# Ionisation energy, mean nearest-neighbour distance and layer spacing of sheets that contain sulfur

The table covers 7 sheets that contain sulfur. Its columns give the ionisation energy, mean nearest-neighbour distance and layer spacing, as calculated with PBE+D3(BJ) in VASP 6.6.1.

```
crystal                              form  ionisation energy (eV)  mean nearest-neighbour distance (Å)  layer spacing (Å)
ReSeS                            2 layers                   5.195                                2.443              6.333
Bi4Se5S                          2 layers                   5.591                                2.886              9.486
MoS2                   parallel, S over S                   5.678                                2.401              6.671
HfSeS                  parallel, S over S                   5.701                                2.582              5.953
ZrS2       turned 180°, S over a deeper S                   6.342                                2.560              5.821
Zr2HfSnS8                        2 layers                   6.449                                2.541              5.806
SI2O6                            2 layers                   7.280                                1.720              4.213
```

The ionisation energy and the layer spacing tend to move in opposite directions. A higher ionisation energy usually goes with a smaller layer spacing. Bi4Se5S goes against this tendency when set beside ReSeS. Its ionisation energy is higher (5.591 eV against 5.195 eV). Its layer spacing is larger (9.486 Å against 6.333 Å). The mean layer spacing is 7.257 Å for the 3 crystals that contain selenium. It is 5.628 Å for the rest.